## Elastic constant C33, elastic constant C44 and bulk modulus of crystals of space group I-4m2

For 6 crystals of space group I-4m2, the elastic constant C33, elastic constant C44 and bulk modulus were calculated with PET-OMat-S in UPET. The results are listed in the table below.

| crystal | C33 (GPa) | C44 (GPa) | bulk modulus (GPa) |
|---|---|---|---|
| Si4PbC5 | 314.04 | 162 | 177 |
| NbNiRuSi2 | 310.62 | 56 | 189 |
| Al2GaAs3 | 100.57 | 51 | 64 |
| LaEuP2O8 | 275.88 | 44 | 104 |
| CdCo2O3 | 122.53 | 39 | 115 |
| Mg3Se2S | 60.26 | 23 | 48 |

As a rule, a higher bulk modulus goes with a higher elastic constant C33, though not in every case. The tendency does not hold for NbNiRuSi2 and Si4PbC5. The bulk modulus of NbNiRuSi2, 189 GPa, is higher than that of Si4PbC5, 177 GPa, but its elastic constant C33, 310.62 GPa, is lower than the 314.04 GPa of Si4PbC5. No crystal in the table exceeds the bulk modulus of NbNiRuSi2, which is 189 GPa, and none falls below that of Mg3Se2S, which is 48 GPa.